Table of computed mean nearest-neighbour distance and band gap for crystals of space group C2/c

This table gives calculated values of the mean nearest-neighbour distance and band gap for 12 crystals of space group C2/c. The calculations used r2SCAN+D3(BJ) and were carried out in the unnamed plane-wave code. The mean atomic mass given in the table is not a result of the calculations. It follows directly from the chemical formula.

| crystal | mean nearest-neighbour distance (Å) | band gap (eV) | mean atomic mass (u) |
|---|---|---|---|
| CI4 | 2.1775 | 1.192 | 103.92 |
| CBr4 | 1.9445 | 2.975 | 66.33 |
| SiTe2 | 2.5219 | 0.518 | 94.43 |
| GeF4 | 1.6909 | 6.587 | 29.72 |
| Ta2O5 | 1.8892 | 3.704 | 63.13 |
| BaSe2 | 2.7004 | 1.034 | 98.42 |
| BaTiS4 | 2.3242 | 1.579 | 52.24 |
| Sr2ScTaO6 | 2.1155 | 3.975 | 49.71 |
| CCl4 | 1.7723 | 4.626 | 30.76 |
| Ta2S5 | 2.3100 | 0.577 | 74.60 |
| ScTaO4 | 1.9354 | 4.274 | 48.32 |
| CF4 | 1.3239 | 10.472 | 17.60 |

As a rule, though with some deviations, the crystals whose mean atomic mass is higher are those whose band gap is smaller. One deviation concerns CI4 and SiTe2. The mean atomic mass is higher for CI4, at 103.92 u against 94.43 u, but the band gap of CI4, 1.192 eV, is larger than that of SiTe2, 0.518 eV. The largest band gap in the table belongs to CF4, with 10.472 eV. The smallest band gap is that of SiTe2, with 0.518 eV.